### Calculated maximum zone-centre phonon frequency without LO shift, formation energy and basal-plane product of resistivity and mean free path for crystals that contain platinum

The table below lists the maximum zone-centre phonon frequency without LO shift, formation energy and basal-plane product of resistivity and mean free path of 13 crystals that contain platinum, as calculated with r2SCAN in the unnamed plane-wave code. Unlike the other columns, the mean atomic mass is not calculated but taken from the formula.

```
crystal    structure  max. phonon at Γ, no LO shift (cm⁻¹)  formation energy (eV/atom)  basal-plane product of resistivity and mean free path (×10⁻¹⁶ Ω m²)  mean atomic mass (u)
HfPtRuSi2      I-4m2                                 571.2                     -0.8329                                                                 16.8                 106.2
Al3CuPt         P3m1                                 376.8                     -0.6628                                                                 15.5                  67.9
Al3CoNiPt       P4mm                                 376.1                     -0.7208                                                                 12.1                  65.6
Pt2Si         I4/mmm                                 332.9                     -0.7694                                                                 17.3                 139.4
Cu2PtRh       I4/mmm                                 250.5                      0.0027                                                                  5.9                 106.3
PtRu5            R32                                 242.3                      0.0093                                                                  9.1                 116.7
Pt2WMo        P4/mmm                                 219.8                     -0.2172                                                                  7.1                 167.5
Ta2PtRu       I4/mmm                                 208.1                     -0.5167                                                                  7.1                 164.5
Cu2PtW        P4/mmm                                 198.1                      0.3335                                                                  5.4                 126.5
Ta2PtW        P4/mmm                                 189.0                     -0.3040                                                                 10.1                 185.2
Pt3W          I4/mmm                                 181.9                     -0.2497                                                                  7.9                 192.3
TaPt2         I4/mmm                                 179.4                     -0.8111                                                                 14.1                 190.4
AgPt         WC type                                 177.2                     -0.0660                                                                  7.3                 151.5
```

In general, a higher formation energy goes together with a smaller basal-plane product of resistivity and mean free path. An exception is PtRu5. Its formation energy of 0.0093 eV/atom exceeds the -0.5167 eV/atom of Ta2PtRu, but its basal-plane product of resistivity and mean free path, 9.1 ×10⁻¹⁶ Ω m², is larger than that of Ta2PtRu, 7.1 ×10⁻¹⁶ Ω m². The basal-plane product of resistivity and mean free path ranges from 5.4 ×10⁻¹⁶ Ω m² for Cu2PtW to 17.3 ×10⁻¹⁶ Ω m² for Pt2Si. For the 4 crystals that contain tungsten, the basal-plane product of resistivity and mean free path averages 7.6 ×10⁻¹⁶ Ω m², against 11.7 ×10⁻¹⁶ Ω m² for the other crystals.